**Crystals of space group F-43m compared by volume per atom and maximum zone-centre phonon frequency without LO shift**

The table below lists the calculated volume per atom and maximum zone-centre phonon frequency without LO shift of 16 crystals of space group F-43m. All values were obtained with PBEsol in GPAW 26.7.0.

<table>
<tr><th>crystal</th><th>volume per atom (Å³)</th><th>max. phonon at Γ, no LO shift (cm⁻¹)</th></tr>
<tr><td>Li2AuBi</td><td>18.85</td><td>290</td></tr>
<tr><td>SrZrTiPbO6</td><td>12.96</td><td>832</td></tr>
<tr><td>LiGaAuPt</td><td>15.04</td><td>359</td></tr>
<tr><td>Na2InPb</td><td>26.60</td><td>158</td></tr>
<tr><td>Li2GaIr</td><td>13.14</td><td>447</td></tr>
<tr><td>Li2InCu</td><td>15.25</td><td>398</td></tr>
<tr><td>BaCaMgTeO6</td><td>12.61</td><td>766</td></tr>
<tr><td>Li2GaPt</td><td>13.61</td><td>434</td></tr>
<tr><td>LiMgAuSn</td><td>18.01</td><td>307</td></tr>
<tr><td>CsRbSnI6</td><td>42.37</td><td>160</td></tr>
<tr><td>TaNbW2</td><td>16.45</td><td>237</td></tr>
<tr><td>CaMgFeH6</td><td>8.17</td><td>1812</td></tr>
<tr><td>Si7SnC8</td><td>11.02</td><td>829</td></tr>
<tr><td>ZrTiIrMo</td><td>16.07</td><td>251</td></tr>
<tr><td>LiBeCuIr</td><td>10.66</td><td>551</td></tr>
<tr><td>CsNaGeH6</td><td>15.24</td><td>1690</td></tr>
</table>

The volume per atom ranges from 8.17 Å³ for CaMgFeH6 to 42.37 Å³ for CsRbSnI6. There is a general tendency for the maximum zone-centre phonon frequency without LO shift to be lower in crystals whose volume per atom is larger.

An exception is found in CsNaGeH6 and LiBeCuIr. The volume per atom is 15.24 Å³ for CsNaGeH6 and 10.66 Å³ for LiBeCuIr, so CsNaGeH6 has the larger volume per atom, while its maximum zone-centre phonon frequency without LO shift, 1690 cm⁻¹, is higher than that of LiBeCuIr, 551 cm⁻¹. Although Li2InCu and CsNaGeH6 are very close in volume per atom, at 15.25 Å³ and 15.24 Å³, their values of the maximum zone-centre phonon frequency without LO shift, 398 cm⁻¹ and 1690 cm⁻¹, are clearly apart. If the table is split into the 3 crystals that contain tin and the remainder, the mean volume per atom is 23.80 Å³ in the first group and 14.97 Å³ in the second.